Listed below are 10 crystals of space group Imm2 together with their maximum atomic spin moment and band gap on the k-point mesh. These values were obtained from PBE+U calculations in VASP. Gaps under 0.1 eV are given as zero.

```
crystal	max. spin moment of an atom (μB)	gap on the k-point mesh (eV)
EuMg7FeRu4	6.8	0.0
EuAl6InCu5	6.7	0.0
NaLiMn2F7	4.6	0.3
Mn4O3F5	4.3	0.0
Nb2VFeO8	4.3	1.4
Cr4FeCoO8	3.7	2.3
BaCr4CdO8	2.9	0.6
RbHfNiO4	2.1	1.9
BaAl4NiO8	1.8	3.5
CsVGaO4	0.9	1.6
```

The data indicate that maximum atomic spin moment and band gap on the k-point mesh tend to move in opposite directions. A larger maximum atomic spin moment is mostly accompanied by a smaller band gap on the k-point mesh. One exception is Cr4FeCoO8, compared with CsVGaO4. Although the maximum atomic spin moment of Cr4FeCoO8 is larger (3.7 μB against 0.9 μB), its band gap on the k-point mesh (2.3 eV) is larger than that of CsVGaO4 (1.6 eV).

Separating the 7 crystals that contain oxygen from the rest gives mean maximum atomic spin moments of 2.9 μB and 6.0 μB, respectively. The maximum atomic spin moment ranges from 0.9 μB for CsVGaO4 to 6.8 μB for EuMg7FeRu4.

Not every crystal considered here is necessarily one that can be made. Calculations of this kind do not decide that, and some of the crystals exist only on paper.